### Point defects in crystals that contain sulfur: change in volume per atom and distance to the site's neighbours

Each of the 9 point defects in crystals that contain sulfur in this table has its change in volume per atom and distance to the site's neighbours given, calculated with r2SCAN+rVV10 in the unnamed code.

\begin{tabular}{lrrrr}
\hline
crystal & crystal structure & defect & change in volume (\%) & mean distance to neighbours (Å) \\
\hline
Zn2SeS & P3m1 & 25\% I, +1\% biaxial strain in the (0001) plane & 3.0 & 2.81 \\
TiS2 & CdI2 type & 5.56\% Br & 1.8 & 2.68 \\
Pb3SeS2 & I4/mmm & Bi-doped, cell of 30 atoms & 1.0 & 3.11 \\
As2S3 & C2/m & 12.5\% Sn & 0.8 & 2.63 \\
ReMo3S8 & Pmm2 & 3.12\% Br & 0.5 & 2.63 \\
Mg2AlAgS4 & I-42m & Fe-doped, cell of 64 atoms & -0.4 & 2.35 \\
ZnS & zinc blende & 6.25\% Cu & -0.8 & 2.28 \\
WMo3S8 & P-6m2 & O-doped, cell of 36 atoms & -1.2 & 2.07 \\
PtS2 & CdI2 type & 5.56\% Sb & -1.8 & 2.61 \\
\hline
\end{tabular}

The change in volume per atom ranges from −1.8 % for PtS2 with 5.56% Sb up to 3.0 % for Zn2SeS with 25% I. Crystals with a larger distance to the site's neighbours mostly have a larger change in volume per atom too. Compare PtS2 with 5.56% Sb and ZnS with 6.25% Cu. The distance to the site's neighbours of PtS2 with 5.56% Sb is larger, 2.61 Å against 2.28 Å, but its change in volume per atom is smaller: −1.8 % against −0.8 %. ReMo3S8 with 3.12% Br and PtS2 with 5.56% Sb have nearly the same distance to the site's neighbours, 2.63 Å and 2.61 Å, but clearly different changes in volume per atom: 0.5 % against −1.8 %.